Calculated lattice parameter a, formation energy and density for 9 crystals of space group P-62m that contain silicon (SevenNet-0, SevenNet). The column of mean atomic mass was worked out from the formulae, not calculated.

| crystal | mean atomic mass (u) | a (Å) | formation energy (eV/atom) | density (g/cm³) |
|---|---|---|---|---|
| Au6Si2B | 139 | 8.00 | 0.225 | 13.19 |
| ZrReSi | 102 | 6.98 | -0.764 | 10.35 |
| TiReSi | 87 | 6.87 | -0.756 | 10.04 |
| V10Si3Pb3 | 76 | 7.45 | 0.120 | 8.04 |
| Ag6Si2B | 79 | 7.77 | 0.397 | 7.91 |
| Ni6Si2B | 47 | 6.12 | -0.491 | 7.53 |
| V10Si3Sn3 | 59 | 7.39 | -0.171 | 6.49 |
| V10Si3Ge3 | 51 | 7.19 | -0.431 | 6.14 |
| CaCuSi | 44 | 6.65 | -0.285 | 3.90 |

Where the lattice parameter a is larger, the formation energy tends to be higher as well. ZrReSi goes against this: its lattice parameter a is larger than that of Ni6Si2B (6.98 Å against 6.12 Å), yet its formation energy of -0.764 eV/atom is lower than the -0.491 eV/atom of Ni6Si2B.

In the series V10Si3Ge3 -0.431 eV/atom, V10Si3Sn3 -0.171 eV/atom, V10Si3Pb3 0.120 eV/atom, where a single element is exchanged down its group, each step increases the formation energy. Range of formation energy: from -0.764 eV/atom for ZrReSi up to 0.397 eV/atom for Ag6Si2B. Split by whether they contain boron: 3 crystals do, with a mean formation energy of 0.044 eV/atom, and the rest average -0.381 eV/atom.